For 18 crystals of space group P-4m2, the table gives the effective hole mass and band gap that VASP 6.6.1 yields at the LAK level.

```
crystal,hole mass (mₑ),band gap (eV)
LaTaO4,4.343,2.6
LuNbO4,1.491,1.8
ScNbO4,1.335,2.3
ScTaO4,1.329,3.2
ScInN2,1.171,1.8
MgZnSe2,0.452,2.7
Zn2SeS,0.412,2.4
InBN2,0.368,1.3
GaAlP2,0.322,2.3
Zn2TeSe,0.284,1.7
GaBP2,0.264,1.1
GaInN2,0.232,0.8
GaInP2,0.228,1.6
Al2SbAs,0.227,1.3
GaAlAs2,0.210,1.7
GaInAsP,0.162,1.0
GaAlSb2,0.121,0.8
GePbC2,0.091,0.4
```

Crystals with a larger band gap mostly have a larger effective hole mass as well. One exception involves MgZnSe2 and LuNbO4. The band gap of MgZnSe2 is larger (2.7 eV against 1.8 eV), but its effective hole mass is smaller (0.452 mₑ against 1.491 mₑ). For the 4 crystals that contain oxygen, the mean band gap is 2.5 eV, while the remaining crystals average 1.5 eV.